### Data on point defects in crystals that contain oxygen: maximum gap near the Fermi level and maximum shift of a host atom

Calculations with PBE+D3(BJ) in CP2K 2026.2 gave the maximum gap near the Fermi level and maximum shift of a host atom listed here for 13 point defects in crystals that contain oxygen.

| crystal | crystal structure | defect | max. gap near the Fermi level (eV) | max. shift of a host atom (Å) |
|---|---|---|---|---|
| Bi2SO2 | P-3m1 | Bi interstitial, cell of 31 atoms | 0.2 | 2.747 |
| RbKSn2O3 | R-3m | O vacancy, +1% biaxial strain in the (0001) plane, cell of 27 atoms | 0.4 | 0.317 |
| CuAuO | Cmme | O vacancy, cell of 23 atoms | 0.6 | 0.432 |
| In2CdO4 | spinel | Cd vacancy, cell of 27 atoms | 0.7 | 0.115 |
| Mg2ZnCdO4 | P4/mmm | Mg vacancy, cell of 31 atoms | 0.7 | 0.190 |
| SrSnO3 | cubic perovskite | Li interstitial, cell of 41 atoms | 0.8 | 0.363 |
| GeSnO4 | Cmmm | O vacancy (next to 1 Ge and 2 Sn), cell of 23 atoms | 1.3 | 0.208 |
| MgZn2O3 | P-3m1 | Zn vacancy, +3% biaxial strain in the (0001) plane, cell of 23 atoms | 1.7 | 0.153 |
| Si2GeSnO8 | Cmmm | Ge-on-Si antisite, cell of 24 atoms | 2.2 | 0.094 |
| Cd2P2O7 | C2/m | O vacancy (site 1 of 3), cell of 32 atoms | 2.5 | 0.316 |
| LiHO | – | Li vacancy, sheet, cell of 23 atoms | 3.7 | 1.415 |
| SiGe3O8 | C2 | O vacancy (site 4 of 4), cell of 23 atoms | 3.8 | 0.427 |
| SiGeO4 | C222_1 | O vacancy (site 2 of 2), cell of 23 atoms | 4.4 | 0.440 |

The largest maximum shift of a host atom in the table belongs to the Bi interstitial in Bi2SO2, at 2.747 Å, and the smallest to the Ge-on-Si antisite in Si2GeSnO8, at 0.094 Å. Sorting the crystals by maximum gap near the Fermi level reveals no clear pattern in the maximum shift of a host atom.